The table covers 14 crystals that contain magnesium. Their volume per atom, formation energy, density and band gap were not measured but calculated, using rSCAN as implemented in VASP 6.6.1.

```
crystal	volume per atom (Å³)	formation energy (eV/atom)	density (g/cm³)	band gap (eV)
MgO (rock salt)	9.17	-3.061	3.65	5.75
MgZnW2O8 (P2)	10.89	-2.409	7.44	3.42
MgZnO2 (R-3m)	9.46	-2.315	5.34	3.39
MgSe (rock salt)	20.34	-1.457	4.22	2.40
Mg3HgS4 (P-4m2)	23.34	-1.293	3.57	2.26
MgCd4Se5 (I-4m2)	28.30	-0.889	5.10	1.33
MgScAu2 (Heusler)	18.39	-0.788	10.46	0.00
CaMgPb2P4 (I-4)	28.61	-0.267	4.37	0.76
LaMg2 (cubic Laves)	28.20	-0.153	3.68	0.00
Mg3P (Cu3Au type)	18.57	-0.151	2.32	0.00
Mg3Bi (Cu3Au type)	24.10	-0.109	4.86	0.00
Mg2Ge3 (C2/m)	19.18	0.086	4.61	0.00
MgSnSeC (R3m)	21.81	0.305	4.45	0.00
Mg2Sc2GaInC4 (I-42m)	15.27	0.373	4.03	0.79
```

Where the band gap was larger, the formation energy was mostly lower. Not every pair followed it. Mg2Sc2GaInC4 had a larger band gap than MgScAu2 (0.79 eV against 0.00 eV), but a formation energy of 0.373 eV/atom, which was higher than the -0.788 eV/atom of MgScAu2. The mean band gap was 4.19 eV for the 3 crystals that contain oxygen and 0.69 eV for the rest.